**Table of elastic constant C33, elastic constant C12, Young's modulus and elastic constant C11 for crystals of three elements**

Listed in this table are 12 crystals of three elements, together with their elastic constant C33, elastic constant C12, Young's modulus and elastic constant C11. All values were calculated with MACE-MPA-0 using MACE.

```
crystal           C33 (GPa)  C12 (GPa)  Young's modulus (GPa)  C11 (GPa)
TaVC2 (P-3m1)           612        188                 424.61        516
Si5CN8 (R-3m)           672        154                 420.30        624
LiAlO2 (P4/mmm)         571         28                 368.41        373
TiTaB2 (P4/mmm)         551        206                 361.98        422
ScInN2 (P-3m1)          309        101                 266.19        341
TaCr2W2 (I4/mmm)        464        203                 256.63        477
ZrTa2Ge3 (P-3m1)        189         76                 155.33        206
Lu2CuO4 (I4/mmm)        285        166                 147.55        305
PbSb2O6 (P-31m)          97         90                 111.50        203
VGaP (P-62m)            157        114                  54.73        159
BPS4 (I-4)               58          6                  54.15         68
SrCd2Sb2 (P-3m1)         59         32                  38.92         66
```

- Crystals with a higher elastic constant C33 tend, on the whole, to have a higher Young's modulus as well.
- Compare Si5CN8 and TaVC2: the elastic constant C33 is higher for Si5CN8 (672 GPa against 612 GPa), whereas the Young's modulus of Si5CN8 is lower (420.30 GPa against 424.61 GPa). This does not follow the tendency.
- The values of Young's modulus lie between 38.92 GPa, found for SrCd2Sb2, and 424.61 GPa, found for TaVC2.